**Computed values of surface energy and mean nearest-neighbour distance for films that contain indium**

Listed below are the calculated surface energy and mean nearest-neighbour distance of 7 films that contain indium. All values come from CHGNet 0.3.0 calculations carried out in the chgnet package.

```
crystal          crystal structure    film  surface energy (J/m²)  mean nearest-neighbour distance (Å)
GaInSbAs(11-20)                R3m   8.6 Å                   0.17                                 2.57
K2InTl(110)                  F-43m   8.7 Å                   0.10                                 3.35
LuInAu2(110)               Heusler   7.4 Å                   0.39                                 2.92
In2O3(0001)                   R-3c   7.4 Å                   0.75                                 2.09
InN(10-10)                wurtzite   6.1 Å                   0.65                                 2.12
InCuO2(11-20)                 R-3m   6.7 Å                   0.50                                 1.90
InP(110)               zinc blende  10.5 Å                   0.20                                 2.53
```

The mean nearest-neighbour distance broadly runs against the surface energy: where the surface energy is higher, the mean nearest-neighbour distance is mostly smaller. An exception is found in LuInAu2(110) and GaInSbAs(11-20): although the surface energy of LuInAu2(110) is higher (0.39 J/m² against 0.17 J/m²), its mean nearest-neighbour distance is larger than that of GaInSbAs(11-20) (2.92 Å against 2.57 Å). The surface energy is highest for In2O3(0001), at 0.75 J/m², and lowest for K2InTl(110), at 0.10 J/m².